## Results for point defects in crystals that contain oxygen: maximum atomic spin moment and maximum gap near the Fermi level

This table collects calculated maximum atomic spin moment and maximum gap near the Fermi level for 13 point defects in crystals that contain oxygen. The calculations used WC and were carried out in SIESTA. The calculations use geometries relaxed earlier with PBEsol.

| crystal | crystal structure | defect | max. spin moment of an atom (μB) | max. gap near the Fermi level (eV) |
|---|---|---|---|---|
| Mg3ZnO4 | R-3m | Mg vacancy (site 2 of 2), cell of 31 atoms | 0.212 | 3.3 |
| ZrHf3O8 | Amm2 | Hf vacancy (site 1 of 2), cell of 23 atoms | 0.657 | 3.1 |
| SrLaGaO4 | I4mm | Ga vacancy, cell of 34 atoms | 0.324 | 3.1 |
| CaTi4P6O24 | R-3 | Ti interstitial, cell of 36 atoms | 1.591 | 2.9 |
| LiNbO3 | R-3 | Mo-doped, cell of 40 atoms | 0.639 | 2.8 |
| Hf2TiVO8 | Pm | Cl-doped, cell of 24 atoms | 1.698 | 2.5 |
| LuGaO3 | Cm | Lu vacancy (6-fold site), cell of 29 atoms | 0.464 | 2.3 |
| HfTi2VO8 | P2/m | O vacancy (next to 2 Ti and 1 V), cell of 23 atoms | 1.686 | 1.7 |
| InGaZnO4 | R3m | In vacancy, cell of 27 atoms | 0.526 | 1.4 |
| Cs6CuAuO2 | P-6m2 | O vacancy, cell of 29 atoms | 0.001 | 1.4 |
| MgPbO3 | R3c | Cu-doped, cell of 40 atoms | 0.638 | 0.6 |
| LaFeBi2O6 | R3 | Bi vacancy (3-fold site), cell of 29 atoms | 3.944 | 0.5 |
| ZnO | rock salt | Cu-doped, cell of 32 atoms | 0.545 | 0.3 |

In this set, the maximum atomic spin moment does not follow the maximum gap near the Fermi level in any clear way. The largest and smallest values of maximum gap near the Fermi level are found for the Mg vacancy in Mg3ZnO4 (3.3 eV) and Cu-doped ZnO (0.3 eV) respectively.